**Calculated change in volume per atom and distance to the site's neighbours of point defects in crystals that contain nitrogen**

The table lists the change in volume per atom and distance to the site's neighbours of 8 point defects in crystals that contain nitrogen, as calculated with SevenNet-l3i5 in SevenNet.

| crystal | crystal structure | defect | change in volume (%) | mean distance to neighbours (Å) |
|---|---|---|---|---|
| InN | wurtzite | Ge-doped, cell of 36 atoms | 3.81 | 2.4905 |
| Ti7CN6 | R-3m | 14.3% Zr | 3.73 | 2.2592 |
| GaAlN2 | P3m1 | 12.5% Sn | 2.51 | 2.0859 |
| Sc4AlN5 | R-3m | 25% Zr | 1.97 | 2.2632 |
| Al2GaN3 | P3m1 | Mg-doped, cell of 48 atoms | 1.12 | 2.0456 |
| YScGa4N6 | Cm | 12.5% Zn | 1.10 | 2.0426 |
| HfTi2N3 | P-3m1 | W-doped, cell of 24 atoms | -1.13 | 2.1585 |
| GaN | wurtzite | 12.5% Si | -1.31 | 1.7939 |

Where the change in volume per atom is larger, the distance to the site's neighbours is, as a rule, larger too. This tendency is not followed by Mg-doped Al2GaN3 and W-doped HfTi2N3. Although Mg-doped Al2GaN3 has the larger change in volume per atom (1.12 % against -1.13 %), its distance to the site's neighbours is smaller (2.0456 Å against 2.1585 Å). When the 4 crystals that contain gallium are taken separately, their mean distance to the site's neighbours is 1.9920 Å, against 2.2929 Å for all others.